**Crystals that contain oxygen: calculated band gaps**

For 13 crystals that contain oxygen, the table reports band gaps as obtained from calculations with PBEsol. These calculations were carried out in CP2K. All calculations start from structures that had been relaxed with r2SCAN. The mean atomic mass is included for reference. It is obtained from the formula rather than computed.

```
crystal	mean atomic mass (u)	band gap (eV)
Sc2Si2O7 (Fd-3m)	23.5	3.792
BaCaZrHfO6 (Pm)	54.3	3.530
LaAlO3 (Imma)	42.8	3.500
K3NaTe2O6 (P-3)	41.0	3.431
K2TaNbO6 (R3m)	44.8	2.128
WSnO5 (Pmc2_1)	54.6	1.324
NaHfTiBiO6 (F-43m)	55.4	1.089
NaHf2FeO6 (Amm2)	53.2	0.554
HfVO4 (P4/mmm)	48.9	0.000
Ba2NbSbO6 (Amm2)	58.5	0.000
TlMo2BiO6 (Pmm2)	70.1	0.000
BiO2 (P4_2/mnm)	80.3	0.000
Ba2ZrNbO6 (P4/mmm)	55.5	0.000
```

A mean band gap of 0.363 eV is found for the 3 crystals that contain bismuth. The other crystals give a mean of 1.826 eV. Where the band gap is larger, the mean atomic mass is usually lower. One exception concerns NaHfTiBiO6 and HfVO4. Of the two, NaHfTiBiO6 has the larger band gap, at 1.089 eV compared with 0.000 eV. Its mean atomic mass of 55.4 u is nevertheless higher than the 48.9 u found for HfVO4.